Table of mean nearest-neighbour distance, effective hole mass and density for crystals that contain aluminium

Listed below are 18 crystals that contain aluminium with their mean nearest-neighbour distance, effective hole mass and density, as obtained from PBE calculations in GPAW 26.7.0.

| crystal | structure | mean nearest-neighbour distance (Å) | hole mass (mₑ) | density (g/cm³) |
|---|---|---|---|---|
| LiAl5S8 | F-43m | 2.3378 | 0.86 | 2.584 |
| AlBPN | P3m1 | 1.7774 | 0.40 | 2.945 |
| Al5InAs3P3 | Cm | 2.4241 | 0.28 | 3.405 |
| Al2Ga2AsP3 | Pm | 2.3991 | 0.28 | 3.448 |
| AlGaInP3 | P3m1 | 2.4180 | 0.23 | 3.702 |
| Y2Al5BN8 | P3m1 | 1.8846 | 0.91 | 3.815 |
| AlGa3SbP3 | R3m | 2.4448 | 0.16 | 4.034 |
| AlGaSbP | R3m | 2.4768 | 0.14 | 4.108 |
| YScAl2O6 | P-3m1 | 1.9418 | 1.20 | 4.170 |
| AlIn4P5 | Imm2 | 2.4959 | 0.17 | 4.244 |
| AlGa2SbAs2 | Cm | 2.5211 | 0.07 | 4.708 |
| AlGa4As5 | Cm | 2.4897 | 0.08 | 4.726 |
| YScAlN3 | P3m1 | 2.2280 | 0.43 | 4.877 |
| Sc2AlInN4 | Cmmm | 2.1820 | 0.30 | 5.372 |
| MgHfAl2O6 | R32 | 1.9269 | 0.80 | 6.038 |
| AlBiSe3 | R3c | 2.6268 | 0.47 | 6.085 |
| AlInO3 | R-3c | 1.9655 | 1.72 | 6.112 |
| TaAlSn2O6 | P4/mmm | 2.0862 | 0.37 | 7.272 |

- Of all entries, AlInO3 has the largest effective hole mass, at 1.72 mₑ, and AlGa2SbAs2 the smallest, at 0.07 mₑ.
- For most crystals in the table, a larger mean nearest-neighbour distance is accompanied by a smaller effective hole mass.
- Against this tendency, the effective hole mass of AlBiSe3 (0.47 mₑ) is larger than that of AlGaInP3 (0.23 mₑ), even though the mean nearest-neighbour distance of AlBiSe3 (2.6268 Å) is larger than that of AlGaInP3 (2.4180 Å).
- An additional exception is observed when LiAl5S8 is compared with AlBPN. The mean nearest-neighbour distance of LiAl5S8 is larger (2.3378 Å against 1.7774 Å), whereas its effective hole mass (0.86 mₑ) is larger than that of AlBPN (0.40 mₑ).
- The average effective hole mass differs between the 4 crystals that contain oxygen (1.02 mₑ) and the rest of the table (0.34 mₑ).

Whether each of these crystals can actually be made is not established by such calculations, and some are known only on paper.